Values: elastic constant C12, formation energy and shear modulus of 14 crystals of space group P-3m1, obtained from PBE calculations run in the unnamed code.

| crystal | C12 (GPa) | formation energy (eV/atom) | shear modulus (GPa) |
|---|---|---|---|
| Cs4PtRhF12 | 14.34 | -2.208 | 6.28 |
| Cs4PtIrF12 | 14.66 | -2.194 | 6.30 |
| Pb3Te2S | 22.69 | -0.441 | 24.88 |
| ScGaAu2S4 | 32.64 | -0.810 | 20.76 |
| SrAl2GaSi | 44.28 | -0.231 | 25.63 |
| ScGaAu2O4 | 79.41 | -1.655 | 47.25 |
| YIn2N3 | 97.57 | -0.347 | 83.77 |
| Ba3ZrRu2O9 | 98.58 | -2.285 | 90.91 |
| PdPtSn2 | 105.74 | -0.542 | 34.84 |
| LaScAl2O6 | 116.44 | -3.068 | 66.98 |
| YGa2N3 | 123.64 | -0.429 | 71.96 |
| YAl2N3 | 132.01 | -1.116 | 115.03 |
| Zn2NiO3 | 134.87 | -1.029 | 62.78 |
| Mn2NiO3 | 137.30 | -1.077 | 53.10 |

Crystals with a higher shear modulus mostly have a higher elastic constant C12 as well. Ba3ZrRu2O9 goes against this: its shear modulus is higher than that of Mn2NiO3 (90.91 GPa against 53.10 GPa), yet its elastic constant C12 is lower (98.58 GPa against 137.30 GPa). The highest elastic constant C12 belongs to Mn2NiO3 (137.30 GPa), the lowest to Cs4PtRhF12 (14.34 GPa).